### Crystals of space group Amm2: formation energy, density and volume per atom

For 12 crystals of space group Amm2, formation energy, density and volume per atom were calculated with PBEsol using GPAW. The results are given below. Mean atomic mass is given for reference and is fixed by the formula of each crystal.

| crystal | formation energy (eV/atom) | density (g/cm³) | mean atomic mass (u) | volume per atom (Å³) |
|---|---|---|---|---|
| KYHf2Te6 | −0.725 | 5.94 | 125.1 | 34.9 |
| Ba2Zr2Te3Se3 | −1.400 | 5.97 | 107.7 | 30.0 |
| CdCu4HgSn2Te8 | −0.151 | 6.44 | 114.1 | 29.4 |
| Ga3InAs4 | −0.263 | 5.33 | 78.0 | 24.3 |
| Mg6SnAs | −0.130 | 3.21 | 42.4 | 21.9 |
| Ti5NiPb2B | −0.226 | 8.17 | 80.4 | 16.3 |
| TaNb2WP4 | −0.949 | 9.21 | 84.3 | 15.2 |
| TiTaSi4 | −0.513 | 6.60 | 56.9 | 14.3 |
| TiNbSi4 | −0.581 | 4.90 | 42.2 | 14.3 |
| WMoO6 | −2.086 | 5.58 | 47.0 | 14.0 |
| TiVSi4 | −0.513 | 4.37 | 35.2 | 13.4 |
| Sr2ZrTiO6 | −3.275 | 5.19 | 41.0 | 13.1 |

Of all entries, KYHf2Te6 shows the largest volume per atom (34.9 Å³) and Sr2ZrTiO6 the smallest (13.1 Å³). Crystals with a larger volume per atom tend to have a higher mean atomic mass as well. Compared with TaNb2WP4, Ga3InAs4 has a larger volume per atom (24.3 Å³ against 15.2 Å³) but a lower mean atomic mass (78.0 u against 84.3 u), contrary to the tendency. Averaged over the 3 entries that contain tellurium, the volume per atom is 31.4 Å³, compared with 16.3 Å³ for the rest.